## Computed maximum zone-centre phonon frequency without LO shift and elastic constant C12 of crystals that contain bromine

Here we turn to 17 crystals that contain bromine. Their maximum zone-centre phonon frequency without LO shift and elastic constant C12, as listed in the table, come from calculations with PET-MAD-S 1.6+D3(BJ) performed in UPET.

| crystal | max. phonon at Γ, no LO shift (cm⁻¹) | C12 (GPa) |
|---|---|---|
| LiLaBr4 (R-3m) | 172.97 | 56.7 |
| ZnCdAsBr (R3m) | 266.13 | 56.6 |
| WAsBr (P6_3mc) | 288.63 | 51.4 |
| MoAsBr (R3m) | 315.68 | 50.7 |
| Zn2PBr (P3m1) | 371.87 | 42.3 |
| CuAgBrCl (P3m1) | 247.67 | 38.4 |
| Zn2BrCl3 (P3m1) | 271.59 | 34.5 |
| MoPBr (P6_3mc) | 388.85 | 33.0 |
| Cd2BrCl3 (P3m1) | 234.07 | 21.9 |
| Ca4CBr4 (I4/mmm) | 372.37 | 21.7 |
| ZnGeBr6 (R3) | 246.32 | 20.6 |
| LiSbBr4 (R-3m) | 241.39 | 20.4 |
| Li5Br2Cl3 (R-3m) | 393.87 | 19.4 |
| Ca2H2BrCl (P4mm) | 1039.12 | 19.2 |
| Mg2BrCl3 (P3m1) | 385.13 | 18.3 |
| Ba3CaBr8 (Pm-3m) | 146.72 | 17.1 |
| Ca2BrCl3 (P3m1) | 295.00 | 11.6 |

- Of the crystals listed, LiLaBr4 has the highest elastic constant C12, at 56.7 GPa, and Ca2BrCl3 the lowest, at 11.6 GPa.
- In this set, knowing the elastic constant C12 of a crystal says little about its maximum zone-centre phonon frequency without LO shift.
- Splitting the table, one finds a mean elastic constant C12 of 52.9 GPa among the 3 crystals that contain arsenic and of 26.8 GPa among the others.
- The crystals Li5Br2Cl3 and Ca2H2BrCl have nearly the same elastic constant C12 (19.4 GPa and 19.2 GPa), yet they differ clearly in maximum zone-centre phonon frequency without LO shift, with 393.87 cm⁻¹ and 1039.12 cm⁻¹.